Listed below are the Debye temperature and density of 10 crystals of space group Imma, as calculated in UPET 0.3.1 with PET-MAD-S 1.6. The column for the mean atomic mass is derived from the formula of each crystal rather than from the calculations.

```
crystal    elastic Debye temperature (K)  density (g/cm³)  mean atomic mass (u)
MoGeS4                               354            4.114                  49.5
PtSnSe4                              209            6.763                 104.9
ZrAlAg                               392            6.936                  75.4
Zr2HfN4                              513            7.398                  59.6
ZrHfIn2N4                            519            9.326                  69.4
Hf2SnN4                              437            9.617                  76.0
ZrAlAu                               340            9.737                 105.1
Hf2TiNbN4                            491           10.524                  69.2
ZnCuAu                               213           11.621                 108.6
TaW                                  258           17.944                 182.4
```

On the whole, the mean atomic mass is lower where the Debye temperature is higher. The tendency does not hold for ZrHfIn2N4 and MoGeS4. The Debye temperature is 519 K for ZrHfIn2N4 and 354 K for MoGeS4, but the mean atomic mass of ZrHfIn2N4, 69.4 u, is higher than the 49.5 u of MoGeS4. The 4 crystals that contain hafnium have a mean Debye temperature of 490 K, against 294 K for the remaining crystals. Of the crystals in the table, ZrHfIn2N4 has the highest Debye temperature (519 K) and PtSnSe4 the lowest (209 K).